Calculated volume per atom, Debye temperature and elastic constant C11 of crystals that contain carbon

Calculations with PET-MAD-S 1.6 in UPET 0.3.1 gave the volume per atom, Debye temperature and elastic constant C11 of the 8 crystals that contain carbon in this table.

| crystal | structure | volume per atom (Å³) | elastic Debye temperature (K) | C11 (GPa) |
|---|---|---|---|---|
| Ge7C | P3m1 | 20.1 | 361 | 140 |
| Ge4C | I-4m2 | 17.9 | 408 | 183 |
| NbSi3Ge2C2 | P3m1 | 16.2 | 422 | 172 |
| Zr2Nb2CN | P4mm | 15.2 | 457 | 270 |
| Ta4NbC5 | P-6m2 | 11.6 | 415 | 405 |
| HfVCN | R3m | 10.4 | 602 | 465 |
| Ti3Mo3C2N4 | P3m1 | 10.1 | 759 | 455 |
| VW2CN2 | P3m1 | 9.8 | 579 | 529 |

Where the Debye temperature is higher, the volume per atom tends to be smaller. Compare NbSi3Ge2C2 and Ta4NbC5: NbSi3Ge2C2 has the higher Debye temperature (422 K, 415 K), but the larger volume per atom (16.2 Å³, 11.6 Å³). At 759 K, the Debye temperature of Ti3Mo3C2N4 is the highest. At 361 K, that of Ge7C is the lowest. Calculations of this kind do not show whether all of these crystals can be made, and some exist only on paper.